The table covers 7 point defects in crystals that contain indium. Each row gives the maximum atomic spin moment and maximum gap near the Fermi level as calculated with revTPSS in VASP. The crystal structures were relaxed with PBE beforehand, and these calculations use those geometries.

```
crystal    crystal structure                                      defect  max. spin moment of an atom (μB)  max. gap near the Fermi level (eV)
AlGaIn2N4               P3m1                Ga vacancy, cell of 31 atoms                              0.49                               0.336
Al3InN4                P-43m                  Cd-doped, cell of 32 atoms                              0.12                               1.968
GaIn3O6                   R3                  Cd-doped, cell of 40 atoms                              0.10                               0.819
ScGaIn2O6                 R3                  Sr-doped, cell of 40 atoms                              0.08                               1.983
Mn2In2O7               Fd-3m           Mn interstitial, cell of 45 atoms                              3.65                               0.392
Al2InN3                   Cm  In vacancy (site 1 of 2), cell of 35 atoms                              0.46                               0.721
Al2GaInN4                 Cm                                      25% Mg                              0.27                               1.351
```

There is a tendency for the maximum gap near the Fermi level to be smaller where the maximum atomic spin moment is larger. The trend breaks for Cd-doped Al3InN4 and Cd-doped GaIn3O6. Although Cd-doped Al3InN4 has the larger maximum atomic spin moment of the two (0.12 μB and 0.10 μB), its maximum gap near the Fermi level is larger, at 1.968 eV against 0.819 eV. Averaged over the 4 entries that contain gallium, the maximum atomic spin moment is 0.24 μB. The remaining crystals average 1.41 μB.